# Computed maximum atomic spin moment and band gap of crystals that contain oxygen

The values in this table are maximum atomic spin moment and band gap for 6 crystals that contain oxygen, calculated in the unnamed code at the r2SCAN+D3(BJ)-ATM level. Before these calculations, the structures had been relaxed with a different method, PBEsol.

| crystal | structure | max. spin moment of an atom (μB) | band gap (eV) |
|---|---|---|---|
| TiVO4 | P-42_1m | 0.80 | 0.00 |
| HfTi2NbO8 | Cmm2 | 0.31 | 0.00 |
| Li2VAlO4 | Pmmn | 1.45 | 0.74 |
| K4IrO4 | I4/m | 1.17 | 0.95 |
| Mg5CuO6 | Cm | 0.67 | 0.55 |
| La2TiGaO6 | P4/mmm | 0.41 | 0.00 |

Of all the entries, Li2VAlO4 comes out with the largest maximum atomic spin moment (1.45 μB) and HfTi2NbO8 with the smallest (0.31 μB). The band gap and the maximum atomic spin moment broadly move together here. A larger band gap usually means a larger maximum atomic spin moment, though not in every case. K4IrO4 goes against this. Its band gap is larger than that of Li2VAlO4 (0.95 eV against 0.74 eV), yet its maximum atomic spin moment is smaller (1.17 μB against 1.45 μB). Splitting the table helps here: the 3 crystals that contain titanium average 0.51 μB in maximum atomic spin moment, the others 1.10 μB.